Point defects in crystals that contain tin, calculated maximum gap near the Fermi level and maximum atomic spin moment

This table holds calculated maximum gap near the Fermi level and maximum atomic spin moment for 9 point defects in crystals that contain tin. The method is mBJ, and the program is VASP. The structures used here were relaxed with PBEsol in advance.

```
crystal     crystal structure                                                                 defect  max. gap near the Fermi level (eV)  max. spin moment of an atom (μB)
Si2Ge3SnN8                R3m                                             Al-doped, cell of 28 atoms                               3.154                               0.1
MgCdSn2O6                  R3                                             In-doped, cell of 40 atoms                               3.152                               0.1
Mg3ZnSn2O8               R-3m                                             Al-doped, cell of 28 atoms                               2.897                               0.2
SnO2                 P4_2/mnm                                       F interstitial, cell of 25 atoms                               1.592                               0.4
Si4GeSnN8                  Pm                                             Al-doped, cell of 28 atoms                               3.024                               0.5
Si3Ge2SnN8                 C2                                             In-doped, cell of 28 atoms                               2.257                               0.5
Ge3Sn3N8                 R-3m                                           Sn vacancy, cell of 27 atoms                               0.239                               0.6
SnSiO4                   Cmmm  Si vacancy, +1.5% biaxial strain in the (010) plane, cell of 23 atoms                               1.897                               0.6
CdSnO3                   C2/m                                                                16.7% N                               0.478                               0.7
```

As maximum atomic spin moment rises, maximum gap near the Fermi level mostly falls. Al-doped Si4GeSnN8 and the F interstitial in SnO2 break the pattern. The maximum atomic spin moment of Al-doped Si4GeSnN8 is larger (0.5 μB against 0.4 μB), but its maximum gap near the Fermi level is larger (3.024 eV against 1.592 eV).